### Calculated formation energy and maximum atomic spin moment of crystals that contain platinum

Here we compare 10 crystals that contain platinum by their formation energy and maximum atomic spin moment. The values are not measured but calculated, with vdW-DF-cx in VASP. These calculations cannot tell us whether every crystal listed can be made in practice, and several exist only on paper.

```
crystal     structure  formation energy (eV/atom)  max. spin moment of an atom (μB)
NiPtRhRu         Pmmm                        0.08                              0.22
Co3Ni3PtW       P-4m2                       −0.05                              0.90
CoNiPtRu         Pmmm                        0.10                              1.27
Co3Ni3CuPt      P-4m2                        0.02                              1.73
FeCo3Ni3Pt      P-4m2                       −0.03                              2.62
MnCo3Ni3Pt      P-4m2                        0.00                              2.64
MnNiPtRu         Pmmm                       −0.06                              2.75
FeCoNiPt         Pmmm                       −0.13                              2.84
FePt        CsCl type                       −0.01                              2.96
Fe2Ni3Pt3       P-4m2                       −0.15                              3.02
```

Of all the crystals listed, CoNiPtRu has the highest formation energy (0.10 eV/atom) and Fe2Ni3Pt3 the lowest (−0.15 eV/atom). On the whole, the formation energy is lower where the maximum atomic spin moment is larger, though the tendency is not without exceptions. An exception is MnCo3Ni3Pt: its maximum atomic spin moment is larger than that of Co3Ni3PtW (2.64 μB against 0.90 μB), yet its formation energy is higher (0.00 eV/atom against −0.05 eV/atom). The 4 crystals that contain iron have a mean formation energy of −0.08 eV/atom, the others one of 0.02 eV/atom.